Volume per atom and density for a set of crystals that contain oxygen

The volume per atom and density in the following table were computed in the unnamed plane-wave code with PBE, for 10 crystals that contain oxygen. I added the mean atomic mass for comparison. It comes from the formula, not from the calculations.

| crystal | structure | volume per atom (Å³) | mean atomic mass (u) | density (g/cm³) |
|---|---|---|---|---|
| Hf3NbO | R-3m | 24.65 | 128.9 | 8.68 |
| La2O | I4_1/amd | 24.36 | 97.9 | 6.68 |
| GaO2 | P4_2/mnm | 10.84 | 33.9 | 5.20 |
| K2TaO3 | P6/mmm | 19.72 | 51.2 | 4.31 |
| RbAl2O3 | P6/mmm | 12.28 | 31.2 | 4.22 |
| TeO5 | P6/mmm | 16.19 | 34.6 | 3.55 |
| AlO5 | R-3m | 9.51 | 17.8 | 3.12 |
| AlO2 | Pn-3m | 11.34 | 19.7 | 2.88 |
| Li2AlO2 | P-3m1 | 10.39 | 14.6 | 2.33 |
| Be3Se2O | P-62m | 25.99 | 33.5 | 2.14 |

The volume per atom ranges from 9.51 Å³ for AlO5 to 25.99 Å³ for Be3Se2O. Looking down the columns, the crystals with the higher mean atomic mass usually also have the larger volume per atom. K2TaO3 and Be3Se2O go against this. The mean atomic mass of K2TaO3 is higher (51.2 u against 33.5 u), but its volume per atom is smaller than that of Be3Se2O (19.72 Å³ against 25.99 Å³). The same happens with GaO2 and RbAl2O3. Although GaO2 has a higher mean atomic mass than RbAl2O3 (33.9 u versus 31.2 u), it has a volume per atom of 10.84 Å³, which is smaller than the 12.28 Å³ found for RbAl2O3. Compare GaO2 and Be3Se2O. Their mean atomic masses are 33.9 u and 33.5 u, nearly equal, but their volumes per atom are 10.84 Å³ and 25.99 Å³.